# Table of effective hole mass, band gap and effective electron mass for crystals that contain selenium

Data: effective hole mass, band gap and effective electron mass of 11 crystals that contain selenium, each value calculated in the unnamed plane-wave code with r2SCAN.

| crystal | structure | hole mass (mₑ) | band gap (eV) | electron mass (mₑ) |
|---|---|---|---|---|
| Zn2PbTe2Se | Cm | 0.476 | 0.7 | 0.4 |
| InPbAsSe | R3m | 0.503 | 0.6 | 0.4 |
| Al2Au2SeS3 | C2 | 0.724 | 2.2 | 0.3 |
| Zn2Pb3Te4Se | C2/m | 0.414 | 0.5 | 0.3 |
| BeCu2GeTeSe3 | P1 | 0.223 | 0.4 | 0.2 |
| Mg3ZnSe4 | P-43m | 0.489 | 2.8 | 0.2 |
| LiGa2AgSe4 | I-4 | 0.481 | 1.8 | 0.2 |
| Bi4TeSeO4 | Cmmm | 0.431 | 0.5 | 0.2 |
| MgZn3Se4 | Cc | 0.369 | 2.2 | 0.1 |
| AlGaAg2Se4 | I-4 | 0.378 | 1.3 | 0.1 |
| Cd2Hg2SeS3 | P3m1 | 0.149 | 0.4 | 0.1 |

The effective hole mass ranges from 0.149 mₑ for Cd2Hg2SeS3 to 0.724 mₑ for Al2Au2SeS3. Crystals with a larger effective hole mass mostly have a larger effective electron mass as well. Mg3ZnSe4 and Zn2Pb3Te4Se run against this tendency. Mg3ZnSe4 has the larger effective hole mass, 0.489 mₑ against 0.414 mₑ, but its effective electron mass, 0.2 mₑ, is smaller than the 0.3 mₑ of Zn2Pb3Te4Se. For Zn2PbTe2Se, the effective hole mass is 0.476 mₑ and the effective electron mass is 0.4 mₑ. For LiGa2AgSe4, these are 0.481 mₑ and 0.2 mₑ. The effective hole mass is nearly the same, the effective electron mass clearly is not.